# Crystals that contain nitrogen, calculated density of states near the Fermi level, net spin moment per atom and degree of spin polarisation near the Fermi level

This table holds calculated density of states near the Fermi level, net spin moment per atom and degree of spin polarisation near the Fermi level for 8 crystals that contain nitrogen. The calculations used revTPSS and were run in VASP. Relaxation of the structures was done earlier with PBE, not with the method used here. Unlike the other columns, the mean atomic mass follows directly from the formula.

```json
[
  {"crystal": "Fe4N", "structure": "P-43m", "mean atomic mass (u)": 47.48, "DOS within 0.2 eV of the Fermi level (states/eV per atom)": 1.0, "net moment per atom (μB)": 1.838, "degree of spin polarisation (%)": 58},
  {"crystal": "TmN", "structure": "rock salt", "mean atomic mass (u)": 91.47, "DOS within 0.2 eV of the Fermi level (states/eV per atom)": 3.5, "net moment per atom (μB)": 0.979, "degree of spin polarisation (%)": 97},
  {"crystal": "Co4N", "structure": "P-43m", "mean atomic mass (u)": 49.95, "DOS within 0.2 eV of the Fermi level (states/eV per atom)": 1.1, "net moment per atom (μB)": 0.927, "degree of spin polarisation (%)": 39},
  {"crystal": "ZrCrN2", "structure": "P4/mmm", "mean atomic mass (u)": 42.81, "DOS within 0.2 eV of the Fermi level (states/eV per atom)": 0.4, "net moment per atom (μB)": 0.719, "degree of spin polarisation (%)": 27},
  {"crystal": "TiCrN2", "structure": "P4/mmm", "mean atomic mass (u)": 31.97, "DOS within 0.2 eV of the Fermi level (states/eV per atom)": 0.3, "net moment per atom (μB)": 0.608, "degree of spin polarisation (%)": 24},
  {"crystal": "CoNi3N", "structure": "R3m", "mean atomic mass (u)": 49.80, "DOS within 0.2 eV of the Fermi level (states/eV per atom)": 1.2, "net moment per atom (μB)": 0.201, "degree of spin polarisation (%)": 27},
  {"crystal": "VBiN2F2", "structure": "Cmmm", "mean atomic mass (u)": 54.32, "DOS within 0.2 eV of the Fermi level (states/eV per atom)": 0.3, "net moment per atom (μB)": 0.194, "degree of spin polarisation (%)": 3},
  {"crystal": "CoCu3N", "structure": "R3m", "mean atomic mass (u)": 52.72, "DOS within 0.2 eV of the Fermi level (states/eV per atom)": 0.7, "net moment per atom (μB)": 0.156, "degree of spin polarisation (%)": 21}
]
```

The degree of spin polarisation near the Fermi level and the density of states near the Fermi level tend to increase together in this table. Compare Fe4N with CoNi3N. The degree of spin polarisation near the Fermi level is 58 % for Fe4N and 27 % for CoNi3N. The density of states near the Fermi level is 1.0 states/eV per atom for Fe4N and 1.2 states/eV per atom for CoNi3N, so Fe4N has the lower density of states near the Fermi level despite its higher degree of spin polarisation near the Fermi level.